## Crystals of space group P4/nmm and their mean nearest-neighbour distance and density of states near the Fermi level

I calculated the mean nearest-neighbour distance and density of states near the Fermi level of 14 crystals of space group P4/nmm with r2SCAN, running VASP, and set out the values in the table below. I have included the mean atomic mass for reference. It is taken from the formula, not computed.

| crystal | mean nearest-neighbour distance (Å) | mean atomic mass (u) | DOS within 0.2 eV of the Fermi level (states/eV per atom) |
|---|---|---|---|
| TaNb | 2.859 | 136.93 | 1.395 |
| Cu2Ge | 2.465 | 66.57 | 0.330 |
| SrAlP | 2.511 | 48.53 | 0.192 |
| HfPdGe | 2.637 | 119.18 | 0.681 |
| TaCu | 2.634 | 122.25 | 0.879 |
| TaAg | 2.793 | 144.41 | 0.786 |
| ZrNbN2 | 2.196 | 53.04 | 0.352 |
| CuAg | 2.586 | 85.71 | 0.270 |
| PdMoGe | 2.587 | 91.67 | 0.606 |
| LaNiBN | 1.890 | 55.60 | 0.411 |
| NbPdGe | 2.604 | 90.65 | 0.656 |
| Gd2BiN | 2.521 | 134.37 | 0.067 |
| PdSi | 2.449 | 67.25 | 0.229 |
| NbAg | 2.827 | 100.39 | 0.744 |

- The mean nearest-neighbour distance ranges from 1.890 Å for LaNiBN to 2.859 Å for TaNb.
- Looking down the table, I see that the crystals with a larger mean nearest-neighbour distance mostly show a higher mean atomic mass too.
- I note an exception in NbPdGe and Gd2BiN. Although NbPdGe has a larger mean nearest-neighbour distance (2.604 Å) than Gd2BiN (2.521 Å), its mean atomic mass of 90.65 u is lower than the 134.37 u found for Gd2BiN.
- The mean nearest-neighbour distance hardly distinguishes SrAlP from Gd2BiN, being 2.511 Å and 2.521 Å respectively. Their mean atomic mass does: 48.53 u for SrAlP, 134.37 u for Gd2BiN.